A table of crystals of space group P4/nmm with their volume per atom and density

We consider 16 crystals of space group P4/nmm. Their volume per atom and density, given in the table, are results of r2SCAN calculations carried out in the unnamed code.

| crystal | volume per atom (Å³) | density (g/cm³) |
|---|---|---|
| ThAu2Ge2 | 20.605 | 12.43 |
| TaVSi | 15.453 | 9.31 |
| LaNbAlPbO6 | 12.218 | 7.64 |
| MoSiAs | 15.366 | 7.17 |
| ZrCoAs | 17.714 | 7.03 |
| InAgSe2 | 22.728 | 6.95 |
| NaHgAs | 23.953 | 6.90 |
| ZrTiCu | 17.336 | 6.47 |
| LaInO | 23.933 | 6.24 |
| YNiBC | 12.039 | 5.88 |
| SrCuSeF | 18.135 | 5.70 |
| BaCdPF | 22.504 | 5.53 |
| SrCdPF | 20.234 | 5.13 |
| MgSnO2 | 14.918 | 4.87 |
| CaCdPF | 18.443 | 4.56 |
| LiNiBC | 10.936 | 3.36 |

No clear tendency links the volume per atom with the density in this set of crystals. Density follows directly from two quantities: the mean atomic mass and the volume per atom. Dividing the former, in u, by the latter, in Å³, and multiplying by 1.6605 yields the density in g/cm³. Consider the series CaCdPF 4.56 g/cm³, SrCdPF 5.13 g/cm³, BaCdPF 5.53 g/cm³. Only one element is exchanged, moving down a group, and the density increases with every step.